## Electron affinity, ionisation energy and minimum direct gap of films with (10-10) faces that contain sulfur

The table that follows gathers 8 films with (10-10) faces that contain sulfur together with their electron affinity, ionisation energy and minimum direct gap. The values are not measured but calculated, with HSE06@PBE as implemented in GPAW 26.7.0. Before these calculations, I relaxed the structures with a different method, PBE.

| crystal | crystal structure | film | electron affinity (eV) | ionisation energy (eV) | minimum direct gap (eV) |
|---|---|---|---|---|---|
| NaS(10-10) | P-62m | 17.7 Å | 3.0 | 4.44 | 2.342 |
| Mg3Te2S(10-10) | – | 12 Å, S at the surface | 3.1 | 6.19 | 3.156 |
| Zn3SeS2(10-10) | – | 10 Å, Se at the surface | 3.5 | 6.24 | 2.757 |
| ZnS(10-10) | wurtzite | 13.3 Å | 3.5 | 6.84 | 3.306 |
| Zn3S2O(10-10) | – | 10 Å, O at the surface | 3.8 | 6.55 | 2.749 |
| CdS(10-10) | wurtzite | 7.3 Å | 4.1 | 6.61 | 2.461 |
| AlInS3(10-10) | R-3 | 3.7 Å | 4.2 | 7.12 | 2.985 |
| GaInS3(10-10) | R32 | 7.4 Å | 4.8 | 7.01 | 2.251 |

I find that electron affinity and ionisation energy tend to rise together: where the electron affinity is larger, the ionisation energy is usually higher as well. Consider Zn3S2O(10-10) and ZnS(10-10). The electron affinity is 3.8 eV for Zn3S2O(10-10) and 3.5 eV for ZnS(10-10), so Zn3S2O(10-10) has the larger electron affinity. Its ionisation energy, however, is lower: 6.55 eV, as against 6.84 eV. The electron affinity ranges from 3.0 eV for NaS(10-10) to 4.8 eV for GaInS3(10-10).